Computed values for tin-doped crystals: distance to the site's neighbours and change in volume per atom

Below are the distance to the site's neighbours and change in volume per atom of 10 tin-doped crystals. All values come from calculations with PET-OMat-S in UPET.

| crystal | crystal structure | defect | mean distance to neighbours (Å) | change in volume (%) |
|---|---|---|---|---|
| Ba2TaAlO6 | P4/mmm | Sn-doped, cell of 40 atoms | 2.12 | 2.2 |
| MgGeN2 | Pna2_1 | Sn-doped, cell of 32 atoms | 2.06 | 2.3 |
| NbGa2SbO8 | Cm | Sn-doped, cell of 48 atoms | 2.09 | 1.5 |
| CsBi2 | cubic Laves | Sn-doped, cell of 24 atoms | 3.45 | -0.1 |
| In6SbAs2P3 | P31m | Sn-doped, cell of 36 atoms | 2.68 | 0.4 |
| ScBiO3 | R3c | Sn-doped, cell of 30 atoms | 2.11 | 0.1 |
| ScInN2 | P-3m1 | Sn-doped, cell of 36 atoms | 2.25 | 0.1 |
| GaInS3 | R3c | Sn-doped, cell of 30 atoms | 2.63 | 0.4 |
| Al2GaInO6 | P-3m1 | Sn-doped, cell of 40 atoms | 2.02 | 2.9 |
| Al2Ga3N5 | Cm | Sn-doped, cell of 30 atoms | 2.07 | 2.6 |

The change in volume per atom mostly runs against the distance to the site's neighbours: crystals with a larger distance to the site's neighbours generally show a smaller change in volume per atom. An exception can be seen in Sn-doped In6SbAs2P3 and Sn-doped ScBiO3. With a distance to the site's neighbours of 2.68 Å against 2.11 Å, Sn-doped In6SbAs2P3 has the larger distance to the site's neighbours, and still its change in volume per atom is larger: 0.4 % against 0.1 % for Sn-doped ScBiO3. With 3.45 Å, the distance to the site's neighbours of Sn-doped CsBi2 is the largest in the table. The distance to the site's neighbours of Sn-doped Al2GaInO6, 2.02 Å, is the smallest.